## Density of states near the Fermi level and maximum atomic spin moment for a set of point defects in crystals that contain oxygen

For 8 point defects in crystals that contain oxygen, the density of states near the Fermi level and maximum atomic spin moment were calculated with PBEsol using VASP, and the results are collected in the table below.

| crystal | crystal structure | defect | DOS within 0.4 eV of the Fermi level (states/eV per atom) | max. spin moment of an atom (μB) |
|---|---|---|---|---|
| TaCrO4 | Cmmm | Ta vacancy, cell of 23 atoms | 0.32 | 2.0 |
| CaRuPb2O6 | R-3 | In-doped, cell of 30 atoms | 0.37 | 1.4 |
| BaYFeCuO5 | P4mm | 20% N | 0.32 | 2.3 |
| Sr2HfRuO6 | C2/m | 8.33% N | 0.39 | 1.3 |
| In2CuO4 | spinel | Ge-doped, cell of 28 atoms | 0.50 | 0.5 |
| VAgSeO | Pmm2 | 25% N | 0.49 | 1.7 |
| MnO2 | P4_2/mnm | O interstitial, cell of 25 atoms | 0.34 | 2.4 |
| Al2CuO4 | spinel | In-doped, cell of 28 atoms | 0.38 | 0.5 |

The density of states near the Fermi level and the maximum atomic spin moment tend to move in opposite directions: crystals with a higher density of states near the Fermi level mostly show a smaller maximum atomic spin moment. The tendency does not hold for VAgSeO with 25% N and In-doped Al2CuO4. The density of states near the Fermi level is 0.49 states/eV per atom for VAgSeO with 25% N and 0.38 states/eV per atom for In-doped Al2CuO4, but the maximum atomic spin moment of VAgSeO with 25% N, 1.7 μB, is larger than the 0.5 μB of In-doped Al2CuO4.